I ran PET-OMat-S calculations in UPET on 9 crystals of the CsCl type, and the table below collects their lattice parameter a and elastic constant C11. Unlike the other columns, the mean atomic mass follows from the formula alone.

| crystal | mean atomic mass (u) | a (Å) | C11 (GPa) |
|---|---|---|---|
| MgPd | 65 | 3.19 | 86 |
| PdSi | 67 | 3.06 | 186 |
| CaCd | 76 | 3.85 | 40 |
| InRu | 108 | 3.24 | 211 |
| CdAg | 110 | 3.39 | 75 |
| AlPt | 111 | 3.09 | 191 |
| TiOs | 119 | 3.10 | 442 |
| LaAg | 123 | 3.83 | 74 |
| CdAu | 155 | 3.39 | 88 |

As a rule, the elastic constant C11 is lower where the lattice parameter a is larger, with some exceptions. I note an exception in InRu and PdSi. The lattice parameter a is 3.24 Å for InRu and 3.06 Å for PdSi, and the elastic constant C11 is 211 GPa and 186 GPa, so the elastic constant C11 of InRu is higher. The highest elastic constant C11 in the table belongs to TiOs, at 442 GPa, and the lowest to CaCd, at 40 GPa. For AlPt and TiOs, a near match in lattice parameter a (3.09 Å, 3.10 Å) comes with a clear gap in elastic constant C11 (191 GPa, 442 GPa).